The density of states near the Fermi level, formation energy and density of crystals that contain indium as calculated

Calculations with r2SCAN in VASP supply the density of states near the Fermi level, formation energy and density of 15 crystals that contain indium, and the table collects the results.

| crystal | structure | DOS within 0.2 eV of the Fermi level (states/eV per atom) | formation energy (eV/atom) | density (g/cm³) |
|---|---|---|---|---|
| La2In | P6_3/mmc | 1.37 | -0.49 | 6.6 |
| InCo4Bi | P-6m2 | 1.15 | 0.49 | 10.4 |
| InNi3Au3Sn | Pmm2 | 0.73 | 0.18 | 12.1 |
| LaIn2 | Imma | 0.71 | -0.67 | 7.2 |
| InNi2 | P6_3/mmc | 0.65 | -0.02 | 9.4 |
| LuInCo2 | Pmma | 0.64 | -0.30 | 9.7 |
| InW6Sn | Pm-3 | 0.51 | 0.39 | 16.6 |
| Ga2In2Te3Se | Pmm2 | 0.39 | -0.32 | 6.5 |
| In3Ag2 | P-3m1 | 0.37 | 0.00 | 8.1 |
| GaIn3Sb3N | Amm2 | 0.20 | -0.02 | 5.9 |
| AlInSbN | P3m1 | 0.19 | -0.10 | 5.3 |
| Ga2In3AsN4 | Imm2 | 0.12 | -0.17 | 6.5 |
| Al2InAsN2 | P3m1 | 0.10 | -0.49 | 4.7 |
| Ga2InBi2P | I-4m2 | 0.07 | -0.06 | 6.6 |
| In2SbAs | R3m | 0.03 | -0.29 | 5.6 |

The density of states near the Fermi level ranges from 0.03 states/eV per atom for In2SbAs up to 1.37 states/eV per atom for La2In, so these two crystals mark the lowest and the highest density of states near the Fermi level in the table. If we order the crystals by density of states near the Fermi level, we see that those with a higher density of states near the Fermi level mostly also have a higher density, though not in every case.

Compare La2In with InW6Sn: La2In has the higher density of states near the Fermi level, 1.37 states/eV per atom against 0.51 states/eV per atom, while its density of 6.6 g/cm³ is lower than the 16.6 g/cm³ of InW6Sn. Another case runs against the tendency too. The density of states near the Fermi level of GaIn3Sb3N is higher than that of Ga2InBi2P, 0.20 states/eV per atom as against 0.07 states/eV per atom, but GaIn3Sb3N shows a lower density, 5.9 g/cm³ as opposed to 6.6 g/cm³.